The table lists the band gaps of 11 crystals that contain arsenic, calculated with HSE06 in VASP. All structures were taken from prior relaxations with r2SCAN. The mean atomic mass column followed directly from each formula and was not calculated.

```
crystal               band gap (eV)  mean atomic mass (u)
CaAlAsO (P6_3mc)               2.90                    39
B2AsN (Cm)                     0.00                    28
AlAs (NiAs type)               0.00                    51
AlGaIn2As4 (P-4m2)             1.12                    78
In3AsP2 (I-4m2)                1.02                    80
AlB2As2P (P3m1)                1.42                    38
Al7GaAs8 (P-4m2)               2.11                    54
ZnSiAsP (I2_12_12_1)           1.84                    50
AlIn3SbAs3 (Amm2)              0.61                    90
Ga3AsN2 (P3m1)                 0.00                    52
Nb2AsP (Cc)                    0.00                    73
```

In this set, the mean atomic mass did not follow the band gap in any clear way.